# Films with (11-20) faces that contain germanium: surface energy and band gap

Calculations with PBEsol, performed in VASP, yield the surface energy and band gap of the 10 films with (11-20) faces that contain germanium listed below.

```
crystal	crystal structure	film	surface energy (J/m²)	band gap (eV)
CaGe2(11-20)	P6_3mc	4.0 Å	0.818	0.0
Al2Ga2PdGe(11-20)	R3m	8.6 Å	0.907	0.0
LiGaGe(11-20)	P6_3mc	10.5 Å	0.787	0.0
TaGe2Sb(11-20)	R3m	5.5 Å	0.848	0.0
Ti2Pt2SiGe(11-20)	R3m	4.2 Å	2.090	0.0
Si2Ge2SnC(11-20)	P3m1	5.7 Å	1.138	0.0
GePb2C(11-20)	R3m	6.6 Å	0.912	0.0
GeSn2C(11-20)	R3m	7.8 Å	0.641	0.2
Ge2SnTe2Se(11-20)	P3m1	8.4 Å	0.337	0.6
Ge4SnTe2S3(11-20)	R3m	4.0 Å	0.229	1.0
```

The highest surface energy in the table belongs to Ti2Pt2SiGe(11-20), with 2.090 J/m², and the lowest to Ge4SnTe2S3(11-20), with 0.229 J/m². The surface energy and the band gap tend to move in opposite directions across the table.